# Results for crystals of space group P-6m2 that contain nickel: Fermi velocity and density of states near the Fermi level

For 6 crystals of space group P-6m2 that contain nickel, the table lists Fermi velocity and density of states near the Fermi level. These are calculated values, obtained with PBEsol in SIESTA 5.4.2. The mean atomic masses come straight from the chemical formulae rather than from the calculations.

| crystal | mean Fermi velocity (×10⁵ m/s) | DOS within 0.2 eV of the Fermi level (states/eV per atom) | mean atomic mass (u) |
|---|---|---|---|
| Ni3Pd | 1.970 | 2.0 | 71 |
| CrNi3 | 2.250 | 1.5 | 57 |
| Fe2CoNi | 2.190 | 1.4 | 57 |
| Ni2TeSe | 4.147 | 0.6 | 81 |
| Ni2SeS | 3.778 | 0.6 | 57 |
| Ni2SbAs | 5.668 | 0.5 | 79 |

There is a general tendency for the density of states near the Fermi level to be lower where the Fermi velocity is higher. Take CrNi3 and Fe2CoNi, which do not fit: the Fermi velocity of CrNi3 is higher (2.250 ×10⁵ m/s, against 2.190 ×10⁵ m/s for Fe2CoNi), whilst its density of states near the Fermi level is higher (1.5 states/eV per atom, against 1.4 states/eV per atom). Of all the crystals here, Ni2SbAs has the highest Fermi velocity (5.668 ×10⁵ m/s) and Ni3Pd the lowest (1.970 ×10⁵ m/s).